### Computed density, effective hole mass and mean nearest-neighbour distance, crystals of space group Pm

This table holds density, effective hole mass and mean nearest-neighbour distance of 9 crystals of space group Pm, each computed with PBE using Quantum ESPRESSO 7.5.

```
crystal    density (g/cm³)  hole mass (mₑ)  mean nearest-neighbour distance (Å)
La2Y2N3F3              5.3             1.2                                 2.33
TaVO5                  5.7             2.2                                 1.83
Ga3AlN4                5.3             0.6                                 1.94
Si2GeSnO8              5.4             1.5                                 1.85
MgZn2CdO4              5.1             0.5                                 2.02
Ga4TeSeS2              4.2             0.8                                 2.41
Al2AsP                 3.0             0.3                                 2.41
Al2Ga6P7N              3.7             0.2                                 2.28
MgZnCd2O4              5.5             0.4                                 2.05
```

In most cases a larger mean nearest-neighbour distance comes with a lower density. MgZnCd2O4 and Ga3AlN4 run against this: MgZnCd2O4 has the larger mean nearest-neighbour distance (2.05 Å against 1.94 Å), yet its density is higher, 5.5 g/cm³ against 5.3 g/cm³. Measured volumes are usually slightly smaller than those from PBE, so measured densities are slightly higher.